## Calculated mean nearest-neighbour distance, formation energy and band gap of crystals of space group C2

Below are 11 crystals of space group C2. Their mean nearest-neighbour distance, formation energy and band gap were computed at the PBEsol level with VASP.

\begin{tabular}{lrrr}
\hline
crystal & mean nearest-neighbour distance (Å) & formation energy (eV/atom) & band gap (eV) \\
\hline
CsRbTiI3Br3 & 2.8689 & -1.48 & 0.68 \\
Zn2SnPbSb2As2 & 2.5620 & 0.01 & 0.00 \\
AlGa2P3 & 2.3574 & -0.46 & 1.48 \\
Al2In2SbAs3 & 2.5304 & -0.25 & 0.46 \\
AlGa3Ag4S8 & 2.3328 & -0.58 & 1.15 \\
Cu3Au2Sn & 2.6375 & -0.03 & 0.00 \\
In9Pb & 3.1515 & 0.00 & 0.00 \\
AlGaAg2Se2S2 & 2.3642 & -0.56 & 1.06 \\
W2Mo4Si3 & 2.4102 & 0.37 & 0.00 \\
Mg3Zn3Ga4N8 & 1.9778 & -0.37 & 1.06 \\
La2TaNbO8 & 1.9822 & -3.30 & 3.67 \\
\hline
\end{tabular}

The mean nearest-neighbour distance ranges from 1.9778 Å for Mg3Zn3Ga4N8 to 3.1515 Å for In9Pb. So In9Pb has the largest value, and Mg3Zn3Ga4N8 has the smallest. A tendency appears when we sort by the band gap. As the band gap becomes larger, the mean nearest-neighbour distance mostly becomes smaller. An example against the trend is CsRbTiI3Br3 compared with W2Mo4Si3. With 0.68 eV against 0.00 eV, CsRbTiI3Br3 has the larger band gap. Its mean nearest-neighbour distance, however, is larger: 2.8689 Å against 2.4102 Å. Likewise, AlGa2P3 does not follow the tendency when set beside Mg3Zn3Ga4N8. Its band gap of 1.48 eV is larger than the 1.06 eV of Mg3Zn3Ga4N8. Its mean nearest-neighbour distance of 2.3574 Å is nevertheless larger than the 1.9778 Å of Mg3Zn3Ga4N8.